The table lists the elastic constant C12 and mean nearest-neighbour distance of 7 crystals that contain hafnium, calculated with rev-vdW-DF2 in VASP 6.6.1.

```
crystal    structure  C12 (GPa)  mean nearest-neighbour distance (Å)
HfTe2      CdI2 type      14.45                               2.8832
HfSe2      CdI2 type      23.34                               2.6741
HfSnSe2S2      P-3m1      28.58                               2.6361
Hf2Se3S         P3m1      24.81                               2.6300
HfSeS          P-3m1      23.89                               2.5860
HfSnS4          P3m1      29.75                               2.5665
HfPtS4          P3m1      40.41                               2.4703
```

HfTe2 shows the lowest elastic constant C12, 14.45 GPa, and HfPtS4 the highest, 40.41 GPa. The table shows a tendency for the elastic constant C12 to decrease as the mean nearest-neighbour distance increases. Compare HfSnSe2S2 with HfSeS: HfSnSe2S2 has the larger mean nearest-neighbour distance (2.6361 Å versus 2.5860 Å) but the higher elastic constant C12 (28.58 GPa versus 23.89 GPa).